The following table presents the defect formation energy and outward shift of the neighbours of 9 point defects in crystals that contain gallium, as calculated with SevenNet-0 using SevenNet.

| crystal | crystal structure | defect | defect formation energy (eV) | mean outward shift of neighbours (Å) |
|---|---|---|---|---|
| Al2GaInN4 | Cm | Ga vacancy (site 1 of 2), cell of 31 atoms | 6.84 | 0.155 |
| Al5Ga2As5P2 | R3m | As-on-P antisite (site 1 of 2), cell of 42 atoms | 0.24 | 0.079 |
| Y3Sc2GaN6 | P3m1 | Y vacancy (site 3 of 3), cell of 35 atoms | 6.48 | 0.167 |
| Al3GaO6 | Cm | Al vacancy (site 3 of 3), cell of 29 atoms | 12.28 | 0.272 |
| AlGaIn2O6 | P-6m2 | In vacancy, cell of 29 atoms | 7.75 | 0.250 |
| GaInO3 | P6_3/mmc | In vacancy, cell of 29 atoms | 7.88 | 0.256 |
| Zn2Ga3InO8 | R-3m | O vacancy (next to 3 Ga and 1 Zn), cell of 27 atoms | 5.23 | 0.113 |
| Ga2Rh5As | Pbam | Rh-on-Ga antisite, cell of 32 atoms | 1.86 | 0.036 |
| Lu2AlGaB8 | Amm2 | Lu vacancy, cell of 23 atoms | 3.59 | -0.031 |

A larger outward shift of the neighbours is, for the most part, accompanied by a higher defect formation energy. A counterexample is provided by the As-on-P antisite in Al5Ga2As5P2 and the Lu vacancy in Lu2AlGaB8. With an outward shift of the neighbours of 0.079 Å, the As-on-P antisite in Al5Ga2As5P2 exceeds the -0.031 Å of the Lu vacancy in Lu2AlGaB8 in this respect, yet its defect formation energy is lower: 0.24 eV, as opposed to 3.59 eV for the Lu vacancy in Lu2AlGaB8.